The following table gathers calculated band gaps for 10 crystals that contain magnesium. The calculations were performed in SIESTA at the vdW-DF-cx level. All structures had been relaxed beforehand at the HSE06 level. It should be borne in mind that the mean atomic mass follows from the formula rather than from the calculations.

<table>
<tr><th>crystal</th><th>structure</th><th>mean atomic mass (u)</th><th>band gap (eV)</th></tr>
<tr><td>La2MgSiO6</td><td>R-3</td><td>42.62</td><td>4.02</td></tr>
<tr><td>La2MgTiO6</td><td>R-3</td><td>44.60</td><td>3.34</td></tr>
<tr><td>La2MgGeO6</td><td>R-3</td><td>47.07</td><td>4.42</td></tr>
<tr><td>SrMg2As2</td><td>P-3m1</td><td>57.21</td><td>1.49</td></tr>
<tr><td>La2MgHfO6</td><td>R-3</td><td>57.66</td><td>4.40</td></tr>
<tr><td>Mg2Cd3Te5</td><td>I-4m2</td><td>102.38</td><td>1.34</td></tr>
<tr><td>Mg4Cd5HgTe10</td><td>C222</td><td>106.79</td><td>1.20</td></tr>
<tr><td>Mg2CdHg2Te5</td><td>C222</td><td>120.02</td><td>0.82</td></tr>
<tr><td>Mg4CdHg5Te10</td><td>C2</td><td>124.43</td><td>0.70</td></tr>
<tr><td>Mg2Hg3Te5</td><td>I-4m2</td><td>128.84</td><td>0.62</td></tr>
</table>

Of the crystals in the table, La2MgGeO6 has the largest band gap, at 4.42 eV, and Mg2Hg3Te5 the smallest, at 0.62 eV. Taken as a whole, the table shows the mean atomic mass decreasing as the band gap increases, albeit not in every case. The tendency does not hold for La2MgGeO6 and La2MgSiO6. Although the band gap of La2MgGeO6 is larger (4.42 eV as against 4.02 eV), its mean atomic mass of 47.07 u is higher than the 42.62 u of La2MgSiO6. The tendency is also broken by La2MgHfO6 and La2MgTiO6. Of the two, La2MgHfO6 has the larger band gap, 4.40 eV as against 3.34 eV, while its mean atomic mass (57.66 u) is nonetheless higher than that of La2MgTiO6 (44.60 u). For the other crystals the mean band gap is 1.03 eV, while for the 4 that contain lanthanum it is 4.04 eV.